### Crystals of space group P-6m2: net spin moments per atom

The table below gives the net spin moments per atom of 15 crystals of space group P-6m2, calculated with r2SCAN in VASP. The structures were not relaxed in these calculations but had been relaxed with PBE before. Unlike the other columns, the mean atomic mass is taken from the formula rather than from the calculations.

| crystal | mean atomic mass (u) | net moment per atom (μB) |
|---|---|---|
| Mn4Sb3As | 82.49 | 1.75 |
| Mn3Cu3Sn2 | 74.11 | 1.39 |
| YMn6SiGe2Sn3 | 72.92 | 1.07 |
| VMnAlC | 36.22 | 0.67 |
| Co8SiGe3 | 59.79 | 0.66 |
| BaMn2PbO6 | 55.04 | 0.60 |
| Ru8SiGe3 | 87.88 | 0.45 |
| CrW2N3 | 76.95 | 0.43 |
| MgVHg6 | 159.85 | 0.43 |
| CoPtSeS | 91.26 | 0.38 |
| TaVC2 | 63.98 | 0.37 |
| Ta2NbVC4 | 69.22 | 0.35 |
| MgVAsP | 45.29 | 0.21 |
| In2CuSnO6 | 50.79 | 0.13 |
| Mn2TeSe | 79.11 | 0.00 |

As far as this table shows, the net spin moment per atom gives no clear indication of the mean atomic mass. The net spin moment per atom is largest for Mn4Sb3As and smallest for Mn2TeSe, at 1.75 μB and 0.00 μB.